## Table of calculated density and elastic constant C44 for crystals that contain copper

The following table summarizes the density and elastic constant C44 calculated for 17 crystals that contain copper, where every calculation used PBE in GPAW.

```
crystal,structure,density (g/cm³),C44 (GPa)
CuInS2,R-3m,4.279,5
GaCd2CuS4,I-42m,4.486,32
LiCu,CsCl type,4.486,42
CuBr,wurtzite,5.020,10
CuAgBr2,R3m,5.057,6
ScCu,CsCl type,5.203,48
CuI,zinc blende,5.547,21
Al3NiCu2,P-3m1,5.732,47
AlCoCu,half-Heusler,5.793,3
CuTe,zinc blende,6.193,12
YCoCuP2,I-4m2,6.273,88
ZrCu2Ag,Heusler,8.527,64
NiCu3,Cu3Au type,8.841,80
NiCu,P4/mmm,8.914,98
ZrCu2Hg,Heusler,10.548,74
ZrCu2Au,Heusler,10.963,82
CuAu,P4/mmm,14.240,54
```

The highest elastic constant C44 in the table is found for NiCu, at 98 GPa, and the lowest for AlCoCu, at 3 GPa. The elastic constant C44 and the density tend to increase together, so that crystals whose elastic constant C44 is higher mostly show a higher density. This trend does not hold for every pair, however. Of LiCu and AlCoCu, LiCu has the higher elastic constant C44 (42 GPa against 3 GPa), yet its density (4.486 g/cm³) is lower than that of AlCoCu (5.793 g/cm³). For the 3 crystals that contain nickel, the mean elastic constant C44 amounts to 75 GPa, whereas the other crystals have a mean of 39 GPa. With PBE, volumes usually come out slightly too large, which makes the densities slightly too low.